Below are the phonon-limited resistivity at 300 K, electron–phonon coupling constant and Poisson's ratio of 10 crystals that contain rhodium. All values were calculated with r2SCAN, using the unnamed plane-wave code.

| crystal | structure | resistivity from phonons at 300 K (μΩ cm) | electron–phonon coupling λ | Poisson's ratio |
|---|---|---|---|---|
| AlCuRh | half-Heusler | 22.71 | 0.6 | 0.4827 |
| RhRu3 | P-6m2 | 8.81 | 0.4 | 0.2671 |
| TaAl2Rh | P4/mmm | 16.75 | 0.4 | 0.3108 |
| Al2CuRh | P4/mmm | 9.74 | 0.4 | 0.2990 |
| Al3Rh | Cu3Au type | 12.04 | 0.3 | 0.3236 |
| Al2NiRh | P4/mmm | 9.47 | 0.3 | 0.2980 |
| NbRh3 | Cu3Au type | 8.60 | 0.3 | 0.2583 |
| AlNiRh | P3m1 | 9.56 | 0.2 | 0.3037 |
| AlRh | CsCl type | 4.18 | 0.1 | 0.2883 |
| Al2RhRu | Heusler | 2.71 | 0.1 | 0.2498 |

Highest value of Poisson's ratio: AlCuRh, 0.4827. Lowest value: Al2RhRu, 0.2498. In most cases, a crystal whose Poisson's ratio is higher also has a higher phonon-limited resistivity at 300 K. An exception: Al3Rh, with a higher Poisson's ratio than TaAl2Rh (0.3236 against 0.3108), has a phonon-limited resistivity at 300 K of 12.04 μΩ cm, which is lower than the 16.75 μΩ cm of TaAl2Rh.